# Crystals that contain niobium compared by c-axis Drude plasma energy, density of states near the Fermi level and formation energy

The table below lists the c-axis Drude plasma energy, density of states near the Fermi level and formation energy of 12 crystals that contain niobium, all calculated with r2SCAN in the unnamed plane-wave code.

```json
[
  {"crystal": "Ta2NbN3 (P-62m)", "c-axis Drude plasma energy (eV)": 3.117, "DOS within 0.2 eV of the Fermi level (states/eV per atom)": 0.107, "formation energy (eV/atom)": -1.36},
  {"crystal": "Zr2NbCN2 (I4mm)", "c-axis Drude plasma energy (eV)": 3.603, "DOS within 0.2 eV of the Fermi level (states/eV per atom)": 0.310, "formation energy (eV/atom)": -1.42},
  {"crystal": "TaNb2MoC2 (P3m1)", "c-axis Drude plasma energy (eV)": 4.307, "DOS within 0.2 eV of the Fermi level (states/eV per atom)": 0.344, "formation energy (eV/atom)": -0.54},
  {"crystal": "NbVC2 (R-3m)", "c-axis Drude plasma energy (eV)": 4.940, "DOS within 0.2 eV of the Fermi level (states/eV per atom)": 0.426, "formation energy (eV/atom)": -0.60},
  {"crystal": "NbWC (P4/nmm)", "c-axis Drude plasma energy (eV)": 6.753, "DOS within 0.2 eV of the Fermi level (states/eV per atom)": 0.473, "formation energy (eV/atom)": -0.43},
  {"crystal": "NbAl2Ru (I-4m2)", "c-axis Drude plasma energy (eV)": 5.742, "DOS within 0.2 eV of the Fermi level (states/eV per atom)": 0.477, "formation energy (eV/atom)": -0.41},
  {"crystal": "NbRu3Si2 (P4/mmm)", "c-axis Drude plasma energy (eV)": 3.274, "DOS within 0.2 eV of the Fermi level (states/eV per atom)": 0.514, "formation energy (eV/atom)": -0.56},
  {"crystal": "NbMo5 (P4/mmm)", "c-axis Drude plasma energy (eV)": 7.436, "DOS within 0.2 eV of the Fermi level (states/eV per atom)": 0.542, "formation energy (eV/atom)": -0.06},
  {"crystal": "NbAlRhRu (P4mm)", "c-axis Drude plasma energy (eV)": 4.431, "DOS within 0.2 eV of the Fermi level (states/eV per atom)": 0.597, "formation energy (eV/atom)": -0.69},
  {"crystal": "HfNbC (R3m)", "c-axis Drude plasma energy (eV)": 5.210, "DOS within 0.2 eV of the Fermi level (states/eV per atom)": 0.618, "formation energy (eV/atom)": -0.65},
  {"crystal": "TaNbGe2 (P-6m2)", "c-axis Drude plasma energy (eV)": 5.492, "DOS within 0.2 eV of the Fermi level (states/eV per atom)": 0.852, "formation energy (eV/atom)": 0.22},
  {"crystal": "NbPt (NiAs type)", "c-axis Drude plasma energy (eV)": 4.742, "DOS within 0.2 eV of the Fermi level (states/eV per atom)": 0.909, "formation energy (eV/atom)": -0.24}
]
```

Of all the crystals listed, NbMo5 has the highest c-axis Drude plasma energy and Ta2NbN3 the lowest c-axis Drude plasma energy: 7.436 eV and 3.117 eV, respectively. There is a general tendency for the formation energy to be higher where the c-axis Drude plasma energy is higher, with some exceptions. One exception is NbAlRhRu compared with NbRu3Si2: the c-axis Drude plasma energy of NbAlRhRu is higher (4.431 eV against 3.274 eV), but its formation energy is lower, at −0.69 eV/atom against −0.56 eV/atom.